The volume per atom, band gap and density of crystals that contain oxygen compared

The volume per atom, band gap and density of 7 crystals that contain oxygen were calculated with PBEsol in SIESTA, and the results are collected in the following table. The mean atomic mass is fixed by the formula, so it is not among the calculated results.

```
crystal             volume per atom (Å³)  band gap (eV)  mean atomic mass (u)  density (g/cm³)
AlInCO (P3m1)                     13.867          0.000                  42.5             5.08
Zr3TiO8 (I-42m)                   10.955          3.350                  37.5             5.68
SrCu2O2 (I4_1/amd)                14.307          1.725                  49.3             5.73
SrMnO3 (I4/mcm)                   10.727          0.370                  38.1             5.90
MgIn4CdO8 (F-43m)                 13.633          1.294                  51.7             6.30
La2SnPbO2 (P4mm)                  23.321          0.000                 106.0             7.54
GaCd2AuO4 (Aem2)                  14.959          0.000                  69.4             7.71
```

Of all the crystals in the table, GaCd2AuO4 has the highest density, 7.71 g/cm³, and AlInCO the lowest, 5.08 g/cm³. There is a general tendency for the density to be higher in crystals whose mean atomic mass is higher, even if not every pair follows it.

One exception is AlInCO compared with Zr3TiO8. Its mean atomic mass of 42.5 u exceeds the 37.5 u of Zr3TiO8, while its density of 5.08 g/cm³ is lower than the 5.68 g/cm³ of Zr3TiO8. The density of AlInCO is lower than that of Zr3TiO8 even though AlInCO has the heavier atoms. This is explained by the volume per atom, which is 13.867 Å³ for AlInCO and only 10.955 Å³ for Zr3TiO8. Because density equals mean atomic mass over volume per atom, the extra room taken by each atom of AlInCO more than cancels its extra mass.